### Longitudinal speed of sound, band gap and formation energy calculated for crystals that contain oxygen

Using SIESTA, the longitudinal speed of sound, band gap and formation energy were calculated at the PBE level for 10 crystals that contain oxygen, and the values are summarised in the following table.

```
crystal	structure	longitudinal speed of sound (km/s)	band gap (eV)	formation energy (eV/atom)
Li2MoO4	spinel	5.5	3.750	-2.2192
Sr2HfSnO6	C2/m	6.1	3.549	-2.8604
CsAu3O2	P-3m1	1.6	1.703	-0.3974
Na2Sn2O3	R-3m	3.8	1.582	-1.3031
Sr4Sb2O	I4/mmm	4.1	1.143	-1.7028
Zn3CdO4	P-43m	5.7	0.449	-1.3257
CdCuO2	P-4m2	4.9	0.000	-0.8588
SrCuO2	P4/mmm	6.0	0.000	-1.8066
LiHgO	P4/mmm	3.8	0.000	-0.9750
Ba2TaSnO6	Fm-3m	5.4	0.000	-2.6133
```

- Broadly speaking, the longitudinal speed of sound and the formation energy move in opposite directions: where the former is higher, the latter is usually lower.
- Zn3CdO4 and Ba2TaSnO6 depart from this pattern: with 5.7 km/s against 5.4 km/s, Zn3CdO4 has the higher longitudinal speed of sound, yet its formation energy of −1.3257 eV/atom is higher than the −2.6133 eV/atom found for Ba2TaSnO6.
- The highest longitudinal speed of sound in the table is that of Sr2HfSnO6 (6.1 km/s), and the lowest is that of CsAu3O2 (1.6 km/s).
- Sr2HfSnO6 and SrCuO2 have almost the same longitudinal speed of sound (6.1 km/s and 6.0 km/s) but clearly different values of the formation energy (−2.8604 eV/atom and −1.8066 eV/atom).